Here are the densities of 7 crystals of space group I-4m2, as obtained from PBEsol calculations with VASP. The calculations do not produce the mean atomic mass. It is taken from the formula.

```
crystal,density (g/cm³),mean atomic mass (u)
HgTe,10.22,164.09
CdTe,5.82,120.00
InAs,5.70,94.87
GaAs,5.32,72.32
SiGe5,4.86,65.21
GaP,4.16,50.35
SiC,3.24,20.05
```

Sorting the crystals by density gives exactly the same order as sorting them by mean atomic mass, without exception. HgTe has the highest density in the table at 10.22 g/cm³, and SiC the lowest density at 3.24 g/cm³.